Computed minimum optical phonon frequency, lattice parameter a and maximum zone-centre phonon frequency without LO shift for a set of crystals of space group Pmn2_1 that contain antimony

For 6 crystals of space group Pmn2_1 that contain antimony, the minimum optical phonon frequency, lattice parameter a and maximum zone-centre phonon frequency without LO shift were computed with PET-OMat-S. The program used was UPET. The table summarises the results.

| crystal | min. optical phonon at Γ (cm⁻¹) | a (Å) | max. phonon at Γ, no LO shift (cm⁻¹) |
|---|---|---|---|
| AlCoAgSb | 29.07 | 3.842 | 321 |
| In2SbAs | 39.59 | 4.540 | 198 |
| CrFeBSb | 41.59 | 3.059 | 614 |
| GaPt2Sb | 51.01 | 3.863 | 211 |
| Ga2SbAs | 51.56 | 4.236 | 243 |
| Al2SbAs | 61.04 | 4.227 | 355 |

The table suggests an inverse connection between maximum zone-centre phonon frequency without LO shift and lattice parameter a. Crystals with a higher maximum zone-centre phonon frequency without LO shift usually show a smaller lattice parameter a. The trend does not hold for Ga2SbAs and GaPt2Sb. Although the maximum zone-centre phonon frequency without LO shift of Ga2SbAs is higher (243 cm⁻¹ compared with 211 cm⁻¹), its lattice parameter a of 4.236 Å is larger than the 3.863 Å of GaPt2Sb. The series Al2SbAs 4.227 Å, Ga2SbAs 4.236 Å, In2SbAs 4.540 Å is instructive. Only one element changes, moving down a group of the periodic table, and the lattice parameter a rises at every step. If we separate the 3 crystals that contain arsenic from the rest, we find an average lattice parameter a of 4.334 Å for this group and 3.588 Å for the remaining crystals.